**Change in volume per atom and distance to the site's neighbours across point defects in crystals that contain tin**

For this table we took 15 point defects in crystals that contain tin and ran LDA calculations in CP2K to get their change in volume per atom and distance to the site's neighbours.

| crystal | crystal structure | defect | change in volume (%) | mean distance to neighbours (Å) |
|---|---|---|---|---|
| SnS2 | Fd-3m | 25% Cu | -6.601 | 2.3727 |
| SiSn | Cm | 25% Ga | -5.567 | 2.4379 |
| GeSnSeS | R3m | 25% P | -4.227 | 2.7210 |
| Sn4Te3Se | C2/m | 12.5% Al | -3.029 | 2.8775 |
| ZnSnAs2 | I-42d | 25% S | -2.134 | 2.4865 |
| TiSnS4 | P-3m1 | As-doped, −1.2% biaxial strain in the (0001) plane, cell of 24 atoms | -1.814 | 2.5612 |
| SnPb3S4 | Cmmm | In-doped, cell of 32 atoms | -0.627 | 2.8866 |
| TiSnSeS3 | P3m1 | 16.7% As | -0.232 | 2.5799 |
| VSn2 | Fddd | 12.5% Sb | -0.108 | 3.2064 |
| Si3Ge3Sn2 | P3m1 | Mn-doped, cell of 32 atoms | 0.035 | 2.4003 |
| SnSeS | P3m1 | Sb-doped, −1.2% biaxial strain in the (0001) plane, cell of 27 atoms | 0.324 | 2.8905 |
| TiSn2Se5S | P3m1 | Sb-doped, cell of 36 atoms | 0.656 | 2.9586 |
| Sn2Te2SeS | P3m1 | 12.5% Bi | 0.687 | 2.8142 |
| Si4Ge3Sn5 | P3m1 | 20% Sb | 1.720 | 2.7060 |
| CdSn5O6 | Pmm2 | 8.33% N | 2.101 | 2.1410 |

Here change in volume per atom did not follow distance to the site's neighbours in either direction in any clear way. With almost equal distances to the site's neighbours (2.3727 Å for SnS2 with 25% Cu, 2.4003 Å for Mn-doped Si3Ge3Sn2), the two still differed clearly in change in volume per atom, -6.601 % against 0.035 %. Of all the crystals, VSn2 with 12.5% Sb had the largest distance to the site's neighbours, 3.2064 Å, and CdSn5O6 with 8.33% N had the smallest distance to the site's neighbours, 2.1410 Å.